Table of band gap, density and lattice parameter a for 9 crystals of space group P-6m2 that contain tellurium. The calculations were done in Quantum ESPRESSO with LDA. The mean atomic mass is not a calculated result. It follows directly from the formula.

| crystal | mean atomic mass (u) | band gap (eV) | density (g/cm³) | a (Å) |
|---|---|---|---|---|
| Ca2TeS | 60.0 | 1.98 | 3.117 | 5.015 |
| WMoTe2S2 | 99.9 | 0.00 | 8.185 | 3.298 |
| ScNbTe4 | 108.0 | 0.00 | 6.781 | 3.630 |
| WTeS | 114.5 | 0.00 | 9.343 | 3.295 |
| ReWTe2S2 | 114.9 | 0.00 | 9.279 | 3.359 |
| NbWTe2Se2 | 115.0 | 0.00 | 8.621 | 3.443 |
| WMoTe2Se2 | 115.5 | 0.63 | 8.835 | 3.362 |
| WTeSe | 130.1 | 0.75 | 9.975 | 3.359 |
| WMoTe4 | 131.7 | 0.60 | 9.048 | 3.487 |

The lattice parameter a runs from 3.295 Å for WTeS up to 5.015 Å for Ca2TeS. On the whole, crystals with a larger lattice parameter a have a lower density, though not every pair follows this. Not every pair follows it. For WMoTe4 the lattice parameter a is 3.487 Å and for WMoTe2S2 it is 3.298 Å, but the density of WMoTe4 (9.048 g/cm³) is higher than that of WMoTe2S2 (8.185 g/cm³).